## Calculated formation energy, mean nearest-neighbour distance, elastic constant C12 and elastic constant C13 for crystals that contain rubidium

For 12 crystals that contain rubidium, the formation energy, mean nearest-neighbour distance, elastic constant C12 and elastic constant C13 were computed at the PET-OMat-S level with UPET. The table gives the results.

| crystal | formation energy (eV/atom) | mean nearest-neighbour distance (Å) | C12 (GPa) | C13 (GPa) |
|---|---|---|---|---|
| Rb2Na2PCl (R-3m) | -0.6695 | 2.97 | 7.92 | 4.42 |
| Rb3BrCl2 (P-6m2) | -1.9806 | 3.39 | 10.03 | 7.24 |
| Rb4CuPBr3 (P-6m2) | -1.1909 | 3.14 | 11.22 | 4.61 |
| RbLiSe (P4/nmm) | -1.1924 | 2.94 | 12.49 | 13.69 |
| Rb2PtSi2 (P-3m1) | -0.0465 | 2.72 | 14.33 | 0.45 |
| Rb2CdSnI6 (P4/m) | -1.0369 | 3.21 | 15.04 | 11.08 |
| Rb5Cd2As3 (I4/mmm) | -0.1744 | 3.33 | 16.90 | 10.35 |
| RbTl6Au4 (P-6m2) | -0.1232 | 3.05 | 33.49 | 28.67 |
| Rb2HfCdS4 (P-6m2) | -0.8879 | 2.65 | 42.46 | 7.68 |
| RbGa6Au4 (P-6m2) | -0.2625 | 2.78 | 47.32 | 49.85 |
| RbVCuN2 (P-4m2) | -0.2537 | 2.19 | 72.91 | 23.52 |
| RbNbN2 (R-3m) | -0.5649 | 2.34 | 73.51 | 29.69 |

As the elastic constant C12 grows, the elastic constant C13 tends to grow with it, though not in every case. An exception appears between Rb2PtSi2 (elastic constant C12 14.33 GPa, elastic constant C13 0.45 GPa) and Rb3BrCl2 (elastic constant C12 10.03 GPa, elastic constant C13 7.24 GPa). The elastic constant C12 is higher for Rb2PtSi2, but its elastic constant C13 is lower. No crystal in the table exceeds the elastic constant C13 of RbGa6Au4, and none falls below that of Rb2PtSi2.